# Computed substitution energy, change in volume per atom, distance to the site's neighbours and density of states near the Fermi level of point defects in crystals that contain arsenic

For 7 point defects in crystals that contain arsenic, the table gives substitution energy, change in volume per atom, distance to the site's neighbours and density of states near the Fermi level. The values come from PBE calculations run in the unnamed plane-wave code.

```
crystal     crystal structure                      defect  substitution energy (eV)  change in volume (%)  mean distance to neighbours (Å)  DOS within 0.4 eV of the Fermi level (states/eV per atom)
MnCuAs                   Pnma  Pt-doped, cell of 24 atoms                    -0.519                   1.8                           2.7911                                                       0.61
TaNb3AsP3                  Cm  Ge-doped, cell of 24 atoms                     1.806                   1.0                           2.6088                                                       0.31
NaLiSn4As4               P2/m  In-doped, cell of 30 atoms                     0.211                   0.7                           2.6957                                                       0.28
SrPd2As2               P4/mmm  Pt-doped, cell of 30 atoms                     0.189                   0.1                           2.5732                                                       0.42
KMn2As2                I4/mmm  Co-doped, cell of 25 atoms                     0.114                  -0.4                           2.3638                                                       0.56
BaSrPd4As4               C2/m  Si-doped, cell of 30 atoms                    -0.051                  -0.7                           2.4478                                                       0.47
CrNiAs                  P-62m  Si-doped, cell of 27 atoms                    -0.517                  -1.3                           2.3930                                                       0.61
```

On the whole, density of states near the Fermi level runs against substitution energy: where the substitution energy is higher, the density of states near the Fermi level tends to be lower. Compare Ge-doped TaNb3AsP3 with In-doped NaLiSn4As4. Ge-doped TaNb3AsP3 has the higher substitution energy, 1.806 eV against 0.211 eV, and still its density of states near the Fermi level of 0.31 states/eV per atom is higher than the 0.28 states/eV per atom of In-doped NaLiSn4As4.

All defects are neutral. Their energies refer to atoms exchanged with the pure elements.